Values of static permittivity, mean nearest-neighbour distance and maximum zone-centre phonon frequency without LO shift for a set of crystals that contain nitrogen

Here are 12 crystals that contain nitrogen with their static permittivity, mean nearest-neighbour distance and maximum zone-centre phonon frequency without LO shift, calculated with PBEsol using the unnamed plane-wave code. Keep in mind that the mean atomic mass comes from the formula, not from the calculations.

```
crystal	structure	mean atomic mass (u)	static relative permittivity	mean nearest-neighbour distance (Å)	max. phonon at Γ, no LO shift (cm⁻¹)
Y3ScGa2N6	Cm	44.60	14.91	2.06	708.35
AgCSN	R3m	41.49	5.69	1.54	2163.89
HfSi3Ge2N8	Pm	37.15	11.47	1.78	1053.80
GeN2	Pa-3	33.55	15.82	1.63	994.15
ScAl2Ga3N6	P3m1	32.68	10.56	1.93	781.39
GaAlN2	C2/m	31.18	30.10	2.06	720.15
AlGa2BN4	Cm	29.16	16.48	1.74	813.81
ScAlN2	Pna2_1	24.99	13.70	1.93	733.23
Si5GeN8	Pm	23.22	8.54	1.74	1031.58
Al4CN2O	I-42m	20.49	9.88	1.91	815.59
MgBe2N2	P-3m1	14.07	11.89	1.85	793.91
BC2N	P222_1	12.21	6.70	1.55	1240.47
```

Of all the crystals here, GaAlN2 has the highest static permittivity (30.10) and AgCSN the lowest (5.69). On the whole, the static permittivity falls as the maximum zone-centre phonon frequency without LO shift rises in this table. GeN2 and ScAl2Ga3N6 go the other way. The maximum zone-centre phonon frequency without LO shift is 994.15 cm⁻¹ for GeN2 and 781.39 cm⁻¹ for ScAl2Ga3N6, so higher for GeN2, but the static permittivity of GeN2 is higher, 15.82 against 10.56. Likewise, AlGa2BN4 has a higher maximum zone-centre phonon frequency without LO shift than ScAlN2, 813.81 cm⁻¹ against 733.23 cm⁻¹, but a higher static permittivity, 16.48 against 13.70. Y3ScGa2N6 and GaAlN2 have nearly the same maximum zone-centre phonon frequency without LO shift (708.35 cm⁻¹ and 720.15 cm⁻¹), but clearly different values of the static permittivity: 14.91 against 30.10. The 4 crystals that contain gallium have a mean static permittivity of 18.01, and the others one of 10.46.